### The band gap, electron affinity and surface energy of films with (010) faces

Listed below are 11 films with (010) faces together with their band gap, electron affinity and surface energy, as calculated in Quantum ESPRESSO at the PBEsol level.

```
crystal,crystal structure,film,band gap (eV),electron affinity (eV),surface energy (J/m²)
KIO3(010),P2_1/m,9.6 Å,3.5,3.017,0.183
Li2AlGaO4(010),C2/m,7.1 Å,2.7,3.149,1.886
Mg3Zn2O5(010),Immm,4.2 Å,2.4,2.849,0.890
BaHfAg2O4(010),C2/m,6.8 Å,2.2,2.643,0.411
Zn2NCl(010),Pna2_1,3.6 Å,1.9,3.801,0.804
BaSnO2(010),P2_1/c,16.4 Å,1.7,1.738,0.282
TiSnO4(010),Cmmm,10.0 Å,1.6,5.574,0.879
GaIn3P4(010),Cm,10.2 Å,1.4,3.927,0.618
Sn3PbO8(010),Cmmm,6.8 Å,0.7,6.989,0.871
MnCd2S3(010),Imm2,12.1 Å,0.6,4.450,0.423
AlIn2P3(010),Imm2,6.1 Å,0.6,4.678,0.790
```

There is a tendency, rather than a strict rule, for a larger band gap to accompany a smaller electron affinity. The trend does not hold for Li2AlGaO4(010) and BaSnO2(010). Although the band gap of Li2AlGaO4(010) is larger (2.7 eV against 1.7 eV), its electron affinity of 3.149 eV is larger than the 1.738 eV of BaSnO2(010). The largest electron affinity in the table belongs to Sn3PbO8(010), at 6.989 eV, and the smallest to BaSnO2(010), at 1.738 eV.